# Table of density of states near the Fermi level, mean nearest-neighbour distance, surface energy and work function for films with (001) faces

Below are density of states near the Fermi level, mean nearest-neighbour distance, surface energy and work function for 6 films with (001) faces. They come from calculations with optB88-vdW, carried out in SIESTA.

```
crystal,crystal structure,film,DOS within 0.2 eV of the Fermi level (states/eV per atom),mean nearest-neighbour distance (Å),surface energy (J/m²),work function (eV)
Ag3Sn(001),Pmmn,5.3 Å,0.36,2.92,0.835,4.4
IrTe2(001),C2/m,9.0 Å,0.33,2.64,0.957,4.6
CdAg2(001),Immm,9.0 Å,0.27,2.90,1.157,4.2
ScAg2(001),I4/mmm,4.5 Å,0.83,2.95,1.363,4.1
NiSi(001),Pnma,11.2 Å,0.40,2.30,2.052,4.5
FeRu(001),Fd-3m,3.7 Å,1.45,2.44,2.832,4.4
```

- There is a tendency for the work function to go down as the mean nearest-neighbour distance goes up, with some exceptions.
- For Ag3Sn(001) and CdAg2(001) the order is different: Ag3Sn(001) has the larger mean nearest-neighbour distance (2.92 Å versus 2.90 Å), while its work function (4.4 eV) is larger than that of CdAg2(001) (4.2 eV).
- ScAg2(001) has the largest mean nearest-neighbour distance here, at 2.95 Å, and NiSi(001) the smallest, at 2.30 Å.